**Crystals of space group I4/mmm and their calculated mean nearest-neighbour distance and Fermi velocity**

For 7 crystals of space group I4/mmm, the mean nearest-neighbour distance and Fermi velocity were calculated with WC, using SIESTA 5.4.2, and the results are collected in the table.

```
crystal  mean nearest-neighbour distance (Å)  mean Fermi velocity (×10⁵ m/s)
AgTe2Se                                2.913                             7.5
AlCu3                                  2.551                             9.8
Na                                     3.616                            11.4
AgAu3                                  2.882                            12.6
Fe2Ni                                  2.454                             3.7
Sn                                     3.302                            15.0
ScAg2                                  2.880                             5.2
```

The largest mean nearest-neighbour distance in this set belongs to Na (3.616 Å) and the smallest to Fe2Ni (2.454 Å). The Fermi velocity and the mean nearest-neighbour distance move mostly in the same direction: a higher Fermi velocity usually goes with a larger mean nearest-neighbour distance. The Fermi velocity of AlCu3 is higher than that of AgTe2Se, 9.8 ×10⁵ m/s compared with 7.5 ×10⁵ m/s, and still its mean nearest-neighbour distance is smaller: 2.551 Å for AlCu3, 2.913 Å for AgTe2Se.